### Crystals that contain calcium: volume per atom and formation energy

This brief covers 9 crystals that contain calcium. Their volume per atom and formation energy were calculated with MACE-MPA-0, run in MACE.

```
crystal        structure  volume per atom (Å³)  formation energy (eV/atom)
CaTi4Se8            R-3m                 24.59                     -1.2909
CaGa2As2            R-3m                 23.30                     -0.6459
CaAg2O2             C2/c                 18.89                     -1.2843
CaZn2CdO4           Amm2                 15.44                     -1.7744
Ca2HfSnO6           Pmm2                 13.88                     -2.8558
CaTi2PbO6           P4mm                 13.70                     -2.8590
Ba2CaTi4PbO12     I4/mmm                 12.64                     -3.0278
Ca2HfRuO6           I4/m                 12.53                     -2.7102
Ca2Mg2CdO5          Immm                 12.23                     -2.5435
```

As a tendency, a larger volume per atom goes with a higher formation energy. Compare CaTi2PbO6 with Ca2Mg2CdO5: the volume per atom is 13.70 Å³ against 12.23 Å³, so larger for CaTi2PbO6, while the formation energy of CaTi2PbO6 is lower, -2.8590 eV/atom against -2.5435 eV/atom. CaTi4Se8 has the largest volume per atom (24.59 Å³), while Ca2Mg2CdO5 has the smallest volume per atom (12.23 Å³).